Calculated volume per atom and density of crystals of space group P4/mmm

For 10 crystals of space group P4/mmm, the table gives the volume per atom and density as we calculate them with r2SCAN, using VASP. We take the mean atomic mass from the formula, not from the calculations.

<table>
<tr><th>crystal</th><th>volume per atom (Å³)</th><th>density (g/cm³)</th><th>mean atomic mass (u)</th></tr>
<tr><td>La2In8Rh</td><td>25.2</td><td>7.77</td><td>118.1</td></tr>
<tr><td>CaSnF4</td><td>14.9</td><td>4.36</td><td>39.1</td></tr>
<tr><td>NiGe</td><td>12.6</td><td>8.67</td><td>65.7</td></tr>
<tr><td>FeNi</td><td>11.2</td><td>8.51</td><td>57.3</td></tr>
<tr><td>BN</td><td>9.5</td><td>2.16</td><td>12.4</td></tr>
<tr><td>PtBr</td><td>18.9</td><td>12.07</td><td>137.5</td></tr>
<tr><td>AlRu</td><td>13.3</td><td>8.02</td><td>64.0</td></tr>
<tr><td>TiPd</td><td>15.4</td><td>8.32</td><td>77.1</td></tr>
<tr><td>TiRh</td><td>14.8</td><td>8.46</td><td>75.4</td></tr>
<tr><td>MnPt</td><td>15.0</td><td>13.80</td><td>125.0</td></tr>
</table>

Sorting the rows by mean atomic mass shows that the volume per atom mostly grows along with it, so a higher mean atomic mass tends to mean a larger volume per atom. The tendency does not hold for NiGe and CaSnF4. Although NiGe has the higher mean atomic mass of the two, 65.7 u against 39.1 u, its volume per atom of 12.6 Å³ is smaller than the 14.9 Å³ of CaSnF4. BN gives the smallest volume per atom we find in this table, 9.5 Å³, while La2In8Rh gives the largest volume per atom, 25.2 Å³.